This entry gives Poisson's ratio, mean nearest-neighbour distance and transverse speed of sound for 17 crystals of three elements. The values come from PET-OMat-S calculations in UPET.

| crystal | Poisson's ratio | mean nearest-neighbour distance (Å) | transverse speed of sound (km/s) |
|---|---|---|---|
| MoP2O8 (Pnnm) | 0.32 | 1.5719 | 3.440 |
| VSi5C6 (P3m1) | 0.23 | 1.8996 | 6.242 |
| GaAlN2 (Pmn2_1) | 0.23 | 1.9143 | 5.045 |
| Cd3WN4 (Pmn2_1) | 0.35 | 2.0333 | 2.207 |
| Ta5Nb3N8 (Amm2) | 0.28 | 2.2142 | 3.791 |
| Co3Ru2Si10 (R-3m) | 0.36 | 2.3489 | 3.066 |
| MnFe2Co (R-3m) | 0.13 | 2.4506 | 3.236 |
| AlFe2Co3 (P-3m1) | 0.28 | 2.4564 | 3.530 |
| Lu2Ru3Si5 (Ibam) | 0.28 | 2.4996 | 3.139 |
| Al3Ni2Ru (Cmmm) | 0.30 | 2.5056 | 3.488 |
| CoCu4Ag (Cm) | 0.36 | 2.5589 | 2.146 |
| Fe2CoPb (F-43m) | 0.33 | 2.6397 | 2.015 |
| Zn2HgTe3 (I-4m2) | 0.30 | 2.7180 | 1.722 |
| Ga4In3Sb7 (R3m) | 0.27 | 2.7379 | 2.002 |
| Ti2Al5Pt (P2) | 0.36 | 2.7466 | 2.601 |
| Nb2W3Mo3 (R-3m) | 0.32 | 2.7759 | 2.782 |
| AlIn5Sb6 (Cm) | 0.31 | 2.8126 | 1.846 |

A larger mean nearest-neighbour distance mostly goes with a lower transverse speed of sound in this table. Compare Al3Ni2Ru with Cd3WN4. Al3Ni2Ru has the larger mean nearest-neighbour distance (2.5056 Å against 2.0333 Å), but its transverse speed of sound is higher (3.488 km/s against 2.207 km/s). The largest mean nearest-neighbour distance is that of AlIn5Sb6, at 2.8126 Å. The smallest mean nearest-neighbour distance is that of MoP2O8, at 1.5719 Å.